Distance to the site's neighbours, change in volume per atom and gap between filled and empty levels in a set of point defects in crystals that contain germanium

For 6 point defects in crystals that contain germanium we calculated the distance to the site's neighbours, change in volume per atom and gap between filled and empty levels with vdW-DF3-opt1, using Quantum ESPRESSO, and the results are collected in the following table.

```
crystal,crystal structure,defect,mean distance to neighbours (Å),change in volume (%),gap between filled and empty levels (eV)
GeTe,R3m,"Cd-doped, cell of 32 atoms",3.03,-0.023,0.3
GeBi2Te4,R-3m,"S-doped, cell of 28 atoms",2.77,-1.375,0.5
MgGeAs2,I-42d,"Si-doped, cell of 32 atoms",2.38,-0.642,0.7
Ge,P6_3/mmc,"N-doped, cell of 48 atoms",2.12,-2.371,0.0
Ge3N4,P6_3/m,16.7% Ag,2.07,0.440,0.0
GeO2,P4_2/mnm,"Ta-doped, cell of 48 atoms",1.98,2.843,0.0
```

Crystals with a larger distance to the site's neighbours mostly have a larger gap between filled and empty levels as well. Cd-doped GeTe and Si-doped MgGeAs2 go against this. Although Cd-doped GeTe has the larger distance to the site's neighbours of the two, 3.03 Å against 2.38 Å, its gap between filled and empty levels is smaller, 0.3 eV against 0.7 eV.